### Computed minimum optical phonon frequency, maximum zone-centre phonon frequency without LO shift and density for crystals that contain nitrogen

Using UPET at the PET-OMAD-S level, we calculated the minimum optical phonon frequency, maximum zone-centre phonon frequency without LO shift and density of 9 crystals that contain nitrogen. The table summarizes the results.

```
crystal	min. optical phonon at Γ (cm⁻¹)	max. phonon at Γ, no LO shift (cm⁻¹)	density (g/cm³)
Ca2HgC3N6 (C2/m)	-52.1	2021	3.94
Y2AlBN4 (Cm)	-522.2	1125	4.36
AlIn2N3 (P3m1)	69.2	729	5.99
Ti6C5N (C2/m)	239.2	717	5.11
Ga2In3AsN6 (P3m1)	47.2	670	6.40
Sc2CuSiN4 (P-6m2)	118.1	642	4.32
ZrV2N3 (P-3m1)	137.2	606	6.82
YInSb2N4 (Pmm2)	-248.9	464	7.23
GaIn3Sb3N (Pmm2)	32.8	348	6.05
```

A higher density mostly goes with a lower maximum zone-centre phonon frequency without LO shift. AlIn2N3 departs from this trend: its density of 5.99 g/cm³ exceeds the 4.32 g/cm³ of Sc2CuSiN4, yet its maximum zone-centre phonon frequency without LO shift of 729 cm⁻¹ is higher than the 642 cm⁻¹ of Sc2CuSiN4.

Any negative phonon frequency in the table corresponds to an imaginary mode and marks the structure as unstable in this form.